### Computed ionisation energy, band gap and electron affinity of films that contain niobium

The table lists the ionisation energy, band gap and electron affinity of 7 films that contain niobium, calculated with LDA in SIESTA. These calculations use structures previously relaxed with PBEsol.

\begin{tabular}{lrrrrr}
\hline
crystal & crystal structure & film & ionisation energy (eV) & band gap (eV) & electron affinity (eV) \\
\hline
NaNbO3(11-20) & R3c & 5.5 Å & 5.931 & 3.2 & 2.69 \\
TaNbAg2O6(11-20) & R-3 & 5.5 Å & 5.993 & 2.3 & 3.73 \\
YNbO4(001) & P2/c & 10.5 Å & 7.360 & 3.5 & 3.87 \\
LiNbO3(11-20) & R3c & 7.7 Å & 7.350 & 2.6 & 4.76 \\
NbAlO4(010) & Pnc2 & 6.9 Å & 7.730 & 2.7 & 5.01 \\
NbVO5(010) & Cm & 9.3 Å & 6.887 & 1.6 & 5.31 \\
LiNbS3(11-20) & R-3 & 12.3 Å & 6.352 & 1.0 & 5.38 \\
\hline
\end{tabular}

- Crystals with a larger electron affinity mostly have a smaller band gap.
- The trend fails for NbAlO4(010) against TaNbAg2O6(11-20): NbAlO4(010) leads in electron affinity (5.01 eV against 3.73 eV), but its band gap is larger (2.7 eV against 2.3 eV).
- YNbO4(001) tops the table in band gap with 3.5 eV. LiNbS3(11-20) sits at the bottom with 1.0 eV.